The table below lists the formation energy and net spin moment per atom of 7 crystals of space group C2 that contain oxygen, calculated with PBE+U in VASP. Unlike the other columns, the mean atomic mass comes from the formula alone and not from the calculations.

```
crystal       formation energy (eV/atom)  net moment per atom (μB)  mean atomic mass (u)
Sr4Cr6WO16                        -2.387                       0.0                    41
V2ZnCoO7                          -2.083                       0.0                    31
Sr6Y2Fe4O15                       -2.796                       0.0                    43
Mn7AgRh2O12                       -1.624                       1.5                    40
LiTaNiO4                          -2.509                       0.1                    44
Li5Ni5Cu2O12                      -1.441                       0.3                    27
Li5Fe2Ni5O12                      -1.609                       0.7                    26
```

Where the net spin moment per atom is larger, the formation energy is mostly higher as well. Mn7AgRh2O12 goes against this trend. Its net spin moment per atom is larger than that of Li5Ni5Cu2O12, 1.5 μB against 0.3 μB. Yet its formation energy is lower, -1.624 eV/atom against -1.441 eV/atom. A further case of this kind is LiTaNiO4 compared with V2ZnCoO7. Although LiTaNiO4 has the larger net spin moment per atom of the two, at 0.1 μB against 0.0 μB, its formation energy is lower, at -2.509 eV/atom against -2.083 eV/atom.